The table lists the minimum direct gap and mean nearest-neighbour distance of 18 crystals that contain bismuth, all calculated with PW91 in SIESTA 5.4.2.

| crystal | minimum direct gap (eV) | mean nearest-neighbour distance (Å) |
|---|---|---|
| TaBiO4 (I4_1/a) | 3.6 | 1.99 |
| TaBiO4 (I4_1/amd) | 3.4 | 1.95 |
| TaBiO4 (C2/c) | 3.2 | 2.00 |
| ScBiO3 (R3c) | 3.0 | 2.14 |
| ScAlBi2O6 (R3) | 2.8 | 2.05 |
| LaAlBi2O6 (R3) | 2.8 | 2.11 |
| AlBiO3 (R-3c) | 2.6 | 2.03 |
| Sr2NbBiO6 (Pmm2) | 2.0 | 2.11 |
| TaBiO4 (Cmmm) | 1.9 | 2.06 |
| Sc2AlBiO6 (R32) | 1.6 | 1.98 |
| LiCr4BiO8 (I-4m2) | 1.4 | 2.04 |
| NaBiSe2 (R-3m) | 1.3 | 3.01 |
| ScAlBi2O6 (P4/mmm) | 1.0 | 2.08 |
| LiBiO2 (I4_1/amd) | 0.6 | 2.39 |
| TlBiTe2 (R-3m) | 0.5 | 3.26 |
| CaMg2Bi2 (P-3m1) | 0.5 | 3.04 |
| KMgBi (P4/nmm) | 0.4 | 3.25 |
| TlBiSe2 (R-3m) | 0.3 | 3.08 |

The minimum direct gap and the mean nearest-neighbour distance mostly move in opposite directions in this table. Compare ScBiO3 and Sc2AlBiO6. The minimum direct gap of ScBiO3 is larger, 3.0 eV against 1.6 eV, but its mean nearest-neighbour distance is larger: 2.14 Å against 1.98 Å. Likewise, LaAlBi2O6 has a larger minimum direct gap than LiCr4BiO8 (2.8 eV against 1.4 eV), and still its mean nearest-neighbour distance of 2.11 Å is larger than the 2.04 Å we compute for LiCr4BiO8. Of all entries, TaBiO4 (I4_1/a) shows the largest minimum direct gap (3.6 eV), while TlBiSe2 shows the smallest minimum direct gap (0.3 eV). The 13 crystals that contain oxygen have a mean minimum direct gap of 2.3 eV, while the others average 0.6 eV. Keep in mind that calculations like these do not reveal whether the crystals can all be made. Some of them exist only on paper.